### The basal-plane Drude plasma energy, mean nearest-neighbour distance, phonon-limited resistivity at 300 K and c-axis product of resistivity and mean free path of crystals of space group I4/mmm

We calculated the basal-plane Drude plasma energy, mean nearest-neighbour distance, phonon-limited resistivity at 300 K and c-axis product of resistivity and mean free path of 15 crystals of space group I4/mmm. The calculations used PBEsol and were run in the unnamed code.

\begin{tabular}{lrrrr}
\hline
crystal & basal-plane Drude plasma energy (eV) & mean nearest-neighbour distance (Å) & resistivity from phonons at 300 K (μΩ cm) & c-axis product of resistivity and mean free path (×10⁻¹⁶ Ω m²) \\
\hline
Cu3Ag & 8.694 & 2.62 & 2 & 7.1 \\
NiCu2 & 6.413 & 2.47 & 3 & 8.4 \\
Pt2Sn & 6.973 & 2.70 & 5 & 7.7 \\
Pt2Ge & 5.825 & 2.53 & 6 & 6.7 \\
Ni3Sn & 4.333 & 2.58 & 7 & 6.0 \\
CaCu2Si2 & 5.512 & 2.51 & 8 & 9.6 \\
ScAg2 & 4.516 & 2.88 & 9 & 16.4 \\
Ta2Mo & 7.642 & 2.75 & 10 & 9.5 \\
CaAg2Ge2 & 4.998 & 2.66 & 11 & 11.4 \\
CaNi2Si2 & 5.462 & 2.44 & 13 & 11.0 \\
V2W & 7.583 & 2.61 & 13 & 5.9 \\
Zr3CN2 & 7.060 & 2.29 & 13 & 14.6 \\
Pd3Mo & 5.366 & 2.71 & 15 & 20.1 \\
CaRu2P2 & 3.892 & 2.48 & 15 & 13.5 \\
Hf2Cu & 3.896 & 2.81 & 25 & 23.5 \\
\hline
\end{tabular}

In this table, the c-axis product of resistivity and mean free path and the mean nearest-neighbour distance show no clear relation.